Computed mean nearest-neighbour distance, density and formation energy of crystals of space group C2/m

Listed below are 9 crystals of space group C2/m together with their mean nearest-neighbour distance, density and formation energy. The values come from MACE-MPA-0 calculations performed in MACE 0.3.16.

| crystal | mean nearest-neighbour distance (Å) | density (g/cm³) | formation energy (eV/atom) |
|---|---|---|---|
| HfGeO4 | 1.8532 | 6.7 | -2.691 |
| ZnGa4CdO8 | 1.9581 | 6.1 | -1.765 |
| TiRuBi2O6 | 2.0490 | 8.5 | -1.566 |
| Nb4VCr2N7 | 2.0876 | 7.3 | -0.786 |
| ZrTi3N4 | 2.1134 | 5.9 | -1.725 |
| Zr2Hf3TiN6 | 2.2294 | 10.2 | -1.771 |
| Sc2InN3 | 2.2464 | 5.7 | -1.205 |
| TaNbRe2 | 2.7297 | 16.5 | -0.177 |
| Al5Ga | 2.8512 | 3.4 | 0.008 |

The highest formation energy in the table belongs to Al5Ga (0.008 eV/atom), and the lowest to HfGeO4 (-2.691 eV/atom). A larger mean nearest-neighbour distance usually goes with a higher formation energy in this table. A case that does not fit is the comparison of Zr2Hf3TiN6 (mean nearest-neighbour distance 2.2294 Å, formation energy -1.771 eV/atom) with TiRuBi2O6 (mean nearest-neighbour distance 2.0490 Å, formation energy -1.566 eV/atom), where the larger mean nearest-neighbour distance is accompanied by a lower formation energy.